**On the ionisation energy and band gap of films with (110) faces**

The table below lists the ionisation energy and band gap of 6 films with (110) faces, as they were calculated with PW91 in VASP. The atomic positions and cells had been relaxed with PBE before the present calculations were made.

| crystal | crystal structure | film | ionisation energy (eV) | band gap (eV) |
|---|---|---|---|---|
| NbBO4(110) | I4_1/amd | 8.9 Å | 7.94 | 2.61 |
| CdS(110) | zinc blende | 12.5 Å | 6.04 | 1.48 |
| ZrO2(110) | I4_1/amd | 7.1 Å | 5.96 | 3.23 |
| GaAgSe2(110) | I-42d | 8.6 Å | 5.73 | 1.29 |
| GeSn(110) | zinc blende | 8.8 Å, H-capped | 4.60 | 0.54 |
| MgCdO2(110) | P4/mmm | 6.9 Å | 4.33 | 0.46 |

In most cases, a crystal with a larger band gap than another also had a higher ionisation energy. One exception was ZrO2(110): its band gap was larger than that of NbBO4(110) (3.23 eV against 2.61 eV), yet its ionisation energy, 5.96 eV, was lower than the 7.94 eV of NbBO4(110). The largest band gap in the table was that of ZrO2(110), 3.23 eV, and the smallest was that of MgCdO2(110), 0.46 eV. Averaged over the 3 crystals that contain oxygen, the band gap came to 2.10 eV, against 1.10 eV for the remaining crystals.